Numerical results for crystals that contain tellurium: minimum direct gap and mean nearest-neighbour distance

Calculations with r2SCAN in VASP 6.6.1 gave the minimum direct gap and mean nearest-neighbour distance of 8 crystals that contain tellurium, which the table reports.

```
crystal	minimum direct gap (eV)	mean nearest-neighbour distance (Å)
SnPb4Te5 (R-3m)	0.86	3.2445
Ba2CdTe3 (Pnma)	1.86	3.0642
CdPb2Te2S (P-3m1)	1.11	3.0222
Mg3ZnTe4 (Cmmm)	0.74	2.8280
Cd4Te3Se (Cm)	0.92	2.7535
HgZnTe2 (R3m)	0.25	2.7155
MgCu2Te2 (P-4m2)	0.18	2.6872
Ga2Te3 (Imm2)	0.74	2.6002
```

In the table, the minimum direct gap of Ba2CdTe3 (1.86 eV) is the largest, and that of MgCu2Te2 (0.18 eV) the smallest. In most cases, a larger minimum direct gap goes with a larger mean nearest-neighbour distance. Compared with SnPb4Te5, CdPb2Te2S has a larger minimum direct gap (1.11 eV against 0.86 eV) but a mean nearest-neighbour distance that is smaller (3.0222 Å against 3.2445 Å). This pair runs against the tendency. A mean minimum direct gap of 1.30 eV is found for the 3 crystals that contain cadmium, compared with 0.55 eV for the rest.